Calculations with PBEsol in SIESTA 5.4.2 give the gap between filled and empty levels and defect formation energy for the 8 oxygen vacancies in crystals that contain oxygen in the table below.

```json
[
  {"crystal": "MgTa2O6", "crystal structure": "P4_2/mnm", "defect": "O vacancy (site 1 of 2), cell of 35 atoms", "gap between filled and empty levels (eV)": 0.6, "defect formation energy (eV)": 6.761},
  {"crystal": "SiGe3N4O2", "crystal structure": "P1", "defect": "O vacancy (next to 2 Ge), cell of 29 atoms", "gap between filled and empty levels (eV)": 2.8, "defect formation energy (eV)": 2.976},
  {"crystal": "YNbO4", "crystal structure": "P2/c", "defect": "O vacancy (3-fold site), cell of 23 atoms", "gap between filled and empty levels (eV)": 0.5, "defect formation energy (eV)": 6.456},
  {"crystal": "MgZn4O5", "crystal structure": "R3m", "defect": "O vacancy (site 3 of 5), cell of 29 atoms", "gap between filled and empty levels (eV)": 1.0, "defect formation energy (eV)": 4.648},
  {"crystal": "Ta2O5", "crystal structure": "Cmmm", "defect": "O vacancy (site 2 of 3), cell of 27 atoms", "gap between filled and empty levels (eV)": 0.5, "defect formation energy (eV)": 2.041},
  {"crystal": "HfSnO4", "crystal structure": "Cm", "defect": "O vacancy (site 2 of 8), cell of 35 atoms", "gap between filled and empty levels (eV)": 0.3, "defect formation energy (eV)": 6.494},
  {"crystal": "Si3GeO8", "crystal structure": "Cmmm", "defect": "O vacancy (site 1 of 3), cell of 23 atoms", "gap between filled and empty levels (eV)": 3.4, "defect formation energy (eV)": 4.668},
  {"crystal": "Ca6HfO8", "crystal structure": "Fm-3m", "defect": "O vacancy (6-fold site), cell of 29 atoms", "gap between filled and empty levels (eV)": 0.9, "defect formation energy (eV)": 7.485}
]
```

In this table, the gap between filled and empty levels and the defect formation energy show no clear relation to each other. Of all the crystals in the table, the O vacancy in Si3GeO8 has the largest gap between filled and empty levels, 3.4 eV, and the O vacancy in HfSnO4 the smallest, 0.3 eV.